The calculations covered 7 point defects in crystals that contain tungsten. They were done in SevenNet 0.13.0 with SevenNet-l3i5. The table records the change in volume per atom and distance to the site's neighbours for each.

| crystal | crystal structure | defect | change in volume (%) | mean distance to neighbours (Å) |
|---|---|---|---|---|
| TaCo6W | P4/mmm | Fe-doped, cell of 32 atoms | −0.8 | 2.505 |
| WO3 | ReO3 type | N-doped, cell of 32 atoms | 0.3 | 1.907 |
| W3Mo | R-3m | 20% Cr, +1% biaxial strain in the (0001) plane | −0.7 | 2.733 |
| WP2 | Cmc2_1 | S-doped, cell of 36 atoms | 0.1 | 2.181 |
| WMo | C2/m | V-doped, cell of 24 atoms | −0.6 | 2.723 |
| BaCaW2O8 | I-4 | Sr-doped, cell of 48 atoms | 1.3 | 2.674 |
| Ta2W3Si8Ge2 | Fmm2 | 16.7% Bi | 1.9 | 2.790 |

The largest change in volume per atom belonged to Ta2W3Si8Ge2 with 16.7% Bi. It came to 1.9 %. The smallest belonged to Fe-doped TaCo6W, at −0.8 %. Change in volume per atom and distance to the site's neighbours showed no clear relation in this table.